### Volume per atom and density in crystals of space group P3m1

Here we look at 14 crystals of space group P3m1. The table shows their volume per atom and density. We calculated these values with PET-OMAD-S+D3(BJ), using UPET. The mean atomic mass was not computed by the program. It is simply worked out from the formula.

```json
[
  {"crystal": "SrGaGeH", "volume per atom (Å³)": 17.6, "density (g/cm³)": 5.44, "mean atomic mass (u)": 57.75},
  {"crystal": "Mg3Te2S", "volume per atom (Å³)": 28.3, "density (g/cm³)": 3.52, "mean atomic mass (u)": 60.03},
  {"crystal": "MgZnTe2", "volume per atom (Å³)": 29.4, "density (g/cm³)": 4.86, "mean atomic mass (u)": 86.22},
  {"crystal": "Si7GeC8", "volume per atom (Å³)": 10.4, "density (g/cm³)": 3.66, "mean atomic mass (u)": 22.83},
  {"crystal": "MgGePN", "volume per atom (Å³)": 16.2, "density (g/cm³)": 3.63, "mean atomic mass (u)": 35.48},
  {"crystal": "Hg3TeS2", "volume per atom (Å³)": 27.2, "density (g/cm³)": 8.06, "mean atomic mass (u)": 132.25},
  {"crystal": "ZnHgTeSe", "volume per atom (Å³)": 27.3, "density (g/cm³)": 7.20, "mean atomic mass (u)": 118.14},
  {"crystal": "Ga6As5P", "volume per atom (Å³)": 21.5, "density (g/cm³)": 5.29, "mean atomic mass (u)": 68.66},
  {"crystal": "Mg6Cd2Se3S5", "volume per atom (Å³)": 23.6, "density (g/cm³)": 3.38, "mean atomic mass (u)": 47.99},
  {"crystal": "W2Mo2TeSe6S", "volume per atom (Å³)": 18.9, "density (g/cm³)": 8.72, "mean atomic mass (u)": 99.42},
  {"crystal": "ZrPbN2", "volume per atom (Å³)": 18.6, "density (g/cm³)": 7.29, "mean atomic mass (u)": 81.61},
  {"crystal": "YScAl2N4", "volume per atom (Å³)": 12.9, "density (g/cm³)": 3.93, "mean atomic mass (u)": 30.48},
  {"crystal": "HfSiC2", "volume per atom (Å³)": 12.8, "density (g/cm³)": 7.50, "mean atomic mass (u)": 57.65},
  {"crystal": "ZnS", "volume per atom (Å³)": 18.7, "density (g/cm³)": 4.33, "mean atomic mass (u)": 48.72}
]
```

The density is highest for W2Mo2TeSe6S. Its value is 8.72 g/cm³. The density is lowest for Mg6Cd2Se3S5. Its value is 3.38 g/cm³. There is a tendency in the table. Crystals with a higher mean atomic mass generally show a higher density. It holds for most crystals, but not necessarily for all. Here is one exception. The mean atomic mass of MgZnTe2 is 86.22 u, and that of HfSiC2 is 57.65 u. So MgZnTe2 has the higher mean atomic mass. But the density of MgZnTe2 is lower: 4.86 g/cm³, compared with 7.50 g/cm³ for HfSiC2. The atoms of MgZnTe2 are heavier than those of HfSiC2. Even so, MgZnTe2 is the less dense crystal. The reason is the room its atoms take up. The volume per atom is 29.4 Å³ for MgZnTe2 and 12.8 Å³ for HfSiC2. Density is mean atomic mass divided by volume per atom, so the larger volume decides it. Take the 4 crystals that contain magnesium. Their density averages 3.85 g/cm³. The other crystals average 6.14 g/cm³. One caution applies here. Some of these crystals exist only on paper. Calculations of this kind do not tell us whether all of them can be made.